Calculated values of ionisation energy and electron affinity: films with (100) faces

Calculated ionisation energy and electron affinity are given below for 13 films with (100) faces. All values were obtained with PBE+D3 using CP2K. All structures used here had previously been relaxed with PBEsol.

```json
[
  {"crystal": "GeO2(100)", "crystal structure": "rutile", "film": "13.3 Å", "ionisation energy (eV)": 8.313, "electron affinity (eV)": 6.42},
  {"crystal": "CdSO4(100)", "crystal structure": "Pmn2_1", "film": "9.8 Å", "ionisation energy (eV)": 7.672, "electron affinity (eV)": 4.68},
  {"crystal": "Ga2O3(100)", "crystal structure": "C2/m", "film": "17.9 Å", "ionisation energy (eV)": 7.059, "electron affinity (eV)": 4.83},
  {"crystal": "SiGeO4(100)", "crystal structure": "Pmn2_1", "film": "8.3 Å", "ionisation energy (eV)": 6.815, "electron affinity (eV)": 5.67},
  {"crystal": "Li2GeO3(100)", "crystal structure": "Cmc2_1", "film": "9.6 Å", "ionisation energy (eV)": 6.316, "electron affinity (eV)": 2.55},
  {"crystal": "SnPbOF2(100)", "crystal structure": "Pmmn", "film": "15.9 Å", "ionisation energy (eV)": 5.929, "electron affinity (eV)": 3.48},
  {"crystal": "Mg2SiSnN4(100)", "crystal structure": "I-4", "film": "9.4 Å", "ionisation energy (eV)": 5.272, "electron affinity (eV)": 5.11},
  {"crystal": "GaIn2As3(100)", "crystal structure": "Imm2", "film": "8.4 Å", "ionisation energy (eV)": 4.881, "electron affinity (eV)": 3.90},
  {"crystal": "LaBiSe2O(100)", "crystal structure": "P4/nmm", "film": "8.2 Å", "ionisation energy (eV)": 4.856, "electron affinity (eV)": 4.13},
  {"crystal": "AlIn2Sb3(100)", "crystal structure": "I-4m2", "film": "4.5 Å", "ionisation energy (eV)": 4.815, "electron affinity (eV)": 3.76},
  {"crystal": "KHS(100)", "crystal structure": "P2_1/m", "film": "8.4 Å", "ionisation energy (eV)": 4.381, "electron affinity (eV)": 1.40},
  {"crystal": "AlB2PN2(100)", "crystal structure": "Imm2", "film": "6.7 Å", "ionisation energy (eV)": 4.267, "electron affinity (eV)": 4.13},
  {"crystal": "Sr2Bi(100)", "crystal structure": "I4/mmm", "film": "5.0 Å", "ionisation energy (eV)": 2.163, "electron affinity (eV)": 1.90}
]
```

- There is a broad tendency for the electron affinity and the ionisation energy to rise together, with some exceptions.
- The tendency does not hold for AlB2PN2(100) and Li2GeO3(100). Although AlB2PN2(100) has a larger electron affinity (4.13 eV, against 2.55 eV for Li2GeO3(100)), its ionisation energy of 4.267 eV is lower than the 6.316 eV of Li2GeO3(100).
- Comparing LaBiSe2O(100) with SnPbOF2(100) gives a further exception. Although the electron affinity is larger for LaBiSe2O(100) (4.13 eV) than for SnPbOF2(100) (3.48 eV), the ionisation energy of LaBiSe2O(100) (4.856 eV) is lower than that of SnPbOF2(100) (5.929 eV).
- Averaged over the 7 crystals that contain oxygen, the ionisation energy is 6.709 eV, compared with 4.296 eV for the others.